### Nickel vacancies: density of states near the Fermi level and outward shift of the neighbours

Below you will find 11 nickel vacancies with their density of states near the Fermi level and outward shift of the neighbours, all of them computed with PBE in CP2K.

| crystal | crystal structure | defect | DOS within 0.4 eV of the Fermi level (states/eV per atom) | mean outward shift of neighbours (Å) |
|---|---|---|---|---|
| CoNiSi4 | Pmmn | Ni vacancy, cell of 23 atoms | 0.257 | -0.11 |
| NiSi | P2_13 | Ni vacancy, cell of 31 atoms | 0.404 | -0.09 |
| NiSi2 | fluorite | Ni vacancy, cell of 23 atoms | 0.299 | -0.08 |
| TiNiSi4 | R-3m | Ni vacancy, cell of 23 atoms | 0.406 | -0.06 |
| CoNi3Si8 | Pm-3m | Ni vacancy, cell of 23 atoms | 0.249 | -0.05 |
| NiPdGe | P4/nmm | Ni vacancy, cell of 23 atoms | 0.247 | -0.05 |
| NiS | NiAs type | Ni vacancy, cell of 35 atoms | 0.755 | -0.04 |
| NiPtSi | half-Heusler | Ni vacancy, cell of 23 atoms | 0.447 | -0.04 |
| NiAs | NiAs type | Ni vacancy, cell of 31 atoms | 0.610 | -0.04 |
| NiRuGe4 | R-3m | Ni vacancy, cell of 23 atoms | 0.540 | 0.00 |
| NiSbTe4 | P2/m | Ni vacancy, cell of 23 atoms | 0.483 | 0.10 |

On the whole, the density of states near the Fermi level tends to be higher where the outward shift of the neighbours is larger. Compare the Ni vacancy in NiPdGe and the Ni vacancy in NiSi: the outward shift of the neighbours is larger for the Ni vacancy in NiPdGe (-0.05 Å, against -0.09 Å), but the density of states near the Fermi level is lower (0.247 states/eV per atom, against 0.404 states/eV per atom). Taking the 6 crystals that contain silicon on their own, their density of states near the Fermi level averages 0.344 states/eV per atom, against 0.527 states/eV per atom for the rest.